We begin with a table of 16 films that contain carbon and their surface energy, work function, density of states near the Fermi level and mean nearest-neighbour distance. The values come from calculations with PBEsol, carried out in the unnamed code.

| crystal | crystal structure | film | surface energy (J/m²) | work function (eV) | DOS within 0.2 eV of the Fermi level (states/eV per atom) | mean nearest-neighbour distance (Å) |
|---|---|---|---|---|---|---|
| LiC6(10-10) | P6/mmm | 3.7 Å | 3.855 | 6.263 | 0.18 | 1.465 |
| LaC2(001) | I4/mmm | 16.3 Å | 0.929 | 4.202 | 0.37 | 1.716 |
| YNi2B2C(100) | I4/mmm | 3.5 Å | 2.376 | 4.394 | 0.52 | 1.797 |
| TiCrC2(11-20) | R-3m | 5.9 Å | 3.114 | 4.331 | 0.60 | 1.946 |
| Si3C(11-20) | R3m | 6.6 Å | 1.129 | 4.814 | 0.34 | 1.982 |
| ZrVC2(10-10) | R-3m | 5.4 Å | 3.316 | 3.881 | 0.53 | 1.986 |
| Si2GeC(11-20) | P3m1 | 5.1 Å | 0.733 | 4.996 | 0.43 | 1.988 |
| TiWC2(11-20) | R-3m | 7.6 Å | 3.435 | 4.203 | 0.51 | 2.077 |
| Nb2WCN2(010) | Amm2 | 4.4 Å | 3.238 | 4.125 | 0.77 | 2.091 |
| TiTaC(110) | Imma | 6.5 Å | 2.358 | 4.016 | 0.64 | 2.092 |
| HfNbCN(11-20) | R3m | 6.3 Å | 3.195 | 3.666 | 0.43 | 2.111 |
| Nb5CN4(110) | I4/m | 19.7 Å | 1.813 | 3.274 | 0.40 | 2.124 |
| HfTa2Nb2C5(010) | Cm | 6.7 Å | 1.766 | 3.390 | 0.30 | 2.156 |
| Ta2Nb3CN4(110) | I4/mmm | 4.4 Å | 1.433 | 3.414 | 0.56 | 2.160 |
| Y2CO(10-10) | R-3m | 5.0 Å | 2.031 | 3.376 | 0.38 | 2.218 |
| Ta2CS(11-20) | R-3m | 11.3 Å | 2.328 | 4.026 | 0.50 | 2.243 |

The mean nearest-neighbour distance and the work function tend to move in opposite directions: where the mean nearest-neighbour distance is larger, the work function is mostly smaller. Si2GeC(11-20) and LaC2(001) are one example that goes against this tendency. Si2GeC(11-20) has the larger mean nearest-neighbour distance (1.988 Å against 1.716 Å), but its work function is larger: 4.996 eV against 4.202 eV. The work function of LiC6(10-10), 6.263 eV, is the largest in the table, while that of Nb5CN4(110), 3.274 eV, is the smallest.